Below are 14 chlorine-doped crystals. Their substitution energy, change in volume per atom, maximum gap near the Fermi level and distance to the site's neighbours come from PBE calculations carried out in VASP 6.6.1.

```
crystal     crystal structure                                                               defect  substitution energy (eV)  change in volume (%)  max. gap near the Fermi level (eV)  mean distance to neighbours (Å)
Ba2LaNbO6                C2/m                                           Cl-doped, cell of 30 atoms                       3.3                   3.6                                3.19                             2.57
KAuF4                  I4/mcm                                           Cl-doped, cell of 24 atoms                       1.5                   4.6                                2.25                             2.24
TaAlPb2O6              P4/mmm                                           Cl-doped, cell of 30 atoms                       3.5                  13.8                                2.16                             2.78
Mg5ZnO6                  C2/m                                           Cl-doped, cell of 24 atoms                       6.1                   9.4                                2.76                             2.41
Si2N2O                 Cmc2_1                                           Cl-doped, cell of 30 atoms                       6.5                   3.7                                3.68                             2.22
HfSnO4                   Cmmm                                           Cl-doped, cell of 24 atoms                       3.8                   6.4                                1.66                             2.53
Zn2Cd2HgS5                R3m                                           Cl-doped, cell of 30 atoms                       0.4                   3.2                                0.54                             2.86
MgCdTe2                  P3m1                                           Cl-doped, cell of 36 atoms                       0.2                   0.2                                1.12                             2.87
Mg2Zn3O5                 C2/m                                           Cl-doped, cell of 30 atoms                       4.2                   6.6                                1.44                             2.44
Zn3Se2S                  P3m1                                           Cl-doped, cell of 24 atoms                       1.1                   2.2                                1.18                             2.62
ZnBe3O4                  Amm2                                           Cl-doped, cell of 32 atoms                       5.1                   6.4                                3.14                             2.19
PbS                    I4/mmm  Cl-doped, −0.5% biaxial strain in the (001) plane, cell of 32 atoms                      -0.2                   0.4                                0.25                             3.12
AlGaO3                     Cm                                           Cl-doped, cell of 30 atoms                       5.5                   5.6                                2.40                             2.29
Zn2CdS3                    R3                                           Cl-doped, cell of 24 atoms                       1.2                   3.4                                1.38                             2.68
```

Crystals with a larger maximum gap near the Fermi level mostly have a higher substitution energy as well. For Cl-doped Ba2LaNbO6 and Cl-doped Mg2Zn3O5, the maximum gap near the Fermi level is 3.19 eV and 1.44 eV, and the substitution energy is 3.3 eV and 4.2 eV. Here the crystal with the larger maximum gap near the Fermi level has the lower substitution energy, against the tendency. Each defect energy is for a neutral defect, with the pure elements as the source and sink of atoms.